The substitution energy, change in volume per atom and distance to the site's neighbours of sulfur-doped crystals that contain nitrogen

Here we collect calculated values of the substitution energy, change in volume per atom and distance to the site's neighbours for 9 sulfur-doped crystals that contain nitrogen. Every value comes from MACE-MPA-0+D3(BJ) calculations run in MACE.

```
crystal    crystal structure                     defect  substitution energy (eV)  change in volume (%)  mean distance to neighbours (Å)
Al3B5N8                   Cm  S-doped, cell of 32 atoms                      4.81                   7.7                           1.9243
Si2GeN4               P2_1/m  S-doped, cell of 28 atoms                      2.46                   3.4                           2.1419
AlN                 wurtzite  S-doped, cell of 48 atoms                      2.38                   3.4                           2.2294
Si3Ge3N8                  C2  S-doped, cell of 28 atoms                      2.19                   4.9                           2.1727
YScAl2N4                R-3m  S-doped, cell of 32 atoms                      1.62                   3.4                           2.4032
Sc2InN3                P-3m1  S-doped, cell of 24 atoms                      1.40                   4.2                           2.4517
AlGaIn4N6               P3m1  S-doped, cell of 36 atoms                      0.60                   2.7                           2.4327
GaIn2N3               P6_3mc  S-doped, cell of 36 atoms                      0.50                   2.7                           2.4380
ZrCdN2                  R-3m  S-doped, cell of 28 atoms                     -0.51                   3.3                           2.6160
```

There is a tendency, rather than a strict rule, for a higher substitution energy to accompany a larger change in volume per atom. Compare S-doped Si2GeN4 with S-doped Si3Ge3N8. The substitution energy is 2.46 eV for S-doped Si2GeN4 and 2.19 eV for S-doped Si3Ge3N8, so S-doped Si2GeN4 has the higher substitution energy, but its change in volume per atom is smaller: 3.4 % against 4.9 %.